# The maximum atomic spin moment and maximum gap near the Fermi level of point defects in crystals that contain yttrium

We calculated the maximum atomic spin moment and maximum gap near the Fermi level of 8 point defects in crystals that contain yttrium with r2SCAN in VASP. The table reports the results. A separate relaxation with PBEsol supplied the crystal structures.

| crystal | crystal structure | defect | max. spin moment of an atom (μB) | max. gap near the Fermi level (eV) |
|---|---|---|---|---|
| LaYAl2O6 | R32 | La vacancy, cell of 39 atoms | 0.336 | 5.13 |
| Y2O3 | P-3m1 | H interstitial, cell of 31 atoms | 0.201 | 4.19 |
| LaYNb2O8 | C2 | Ti-doped, cell of 24 atoms | 0.152 | 3.83 |
| LaYO3 | P-3m1 | 16.7% N | 0.510 | 3.17 |
| LaYTa2O8 | C2 | Ta vacancy (site 2 of 2), cell of 23 atoms | 0.380 | 3.12 |
| YNbO4 | P2/c | Y vacancy, cell of 23 atoms | 0.465 | 2.37 |
| YInN2 | R-3m | N vacancy, cell of 27 atoms | 0.078 | 1.16 |
| YAl4GaN6 | Cm | N vacancy (site 1 of 6), cell of 35 atoms | 0.168 | 0.95 |

Among these crystals, the La vacancy in LaYAl2O6 reaches the largest maximum gap near the Fermi level. The crystal with the smallest maximum gap near the Fermi level is the N vacancy in YAl4GaN6. The maximum gap near the Fermi level does not follow the maximum atomic spin moment in any evident way. A mean maximum gap near the Fermi level of 3.81 eV holds for the 4 crystals that contain lanthanum. The rest have a mean of 2.17 eV.